## Distance to the site's neighbours, change in volume per atom and maximum gap near the Fermi level of point defects in crystals that contain magnesium

For 12 point defects in crystals that contain magnesium, the distance to the site's neighbours, change in volume per atom and maximum gap near the Fermi level were calculated at the PBE level using Quantum ESPRESSO 7.5. The results are collected in the following table.

| crystal | crystal structure | defect | mean distance to neighbours (Å) | change in volume (%) | max. gap near the Fermi level (eV) |
|---|---|---|---|---|---|
| MgZn2CdO4 | Pm | 12.5% F | 2.2439 | 3.3 | 0.45 |
| MgZn2O3 | Cm | In-doped, cell of 36 atoms | 2.1077 | 2.4 | 1.28 |
| MgCd2Te2Se | P3m1 | Bi-doped, cell of 24 atoms | 2.8849 | 2.4 | 0.30 |
| MgZnO2 | P3m1 | 5.56% F | 2.2076 | 2.0 | 1.68 |
| MgZnCd2Te4 | I-4 | 25% Bi | 2.8542 | 1.6 | 0.47 |
| MgZnF4 | Cmmm | Ga-doped, −2% biaxial strain in the (001) plane, cell of 24 atoms | 2.1066 | 1.5 | 3.74 |
| MgPbSeS | Cm | 25% Cl, −1.6% biaxial strain in the (11-20) plane | 2.9411 | 0.9 | 0.60 |
| MgCdTe2 | P3m1 | Cl-doped, cell of 36 atoms | 3.0446 | 0.6 | 1.12 |
| MgZn5O6 | P3m1 | Al-doped, cell of 36 atoms | 1.8178 | -0.2 | 0.80 |
| MgZn3O4 | P-43m | 8.33% Cu | 2.0079 | -0.3 | 0.43 |
| Mg2BeCd2Te5 | R3m | As-doped, cell of 30 atoms | 2.5636 | -1.9 | 1.33 |
| Y2MgSe4 | spinel | 25% Hf | 2.7390 | -3.4 | 1.15 |

Within this set, the maximum gap near the Fermi level does not follow the distance to the site's neighbours in any clear way.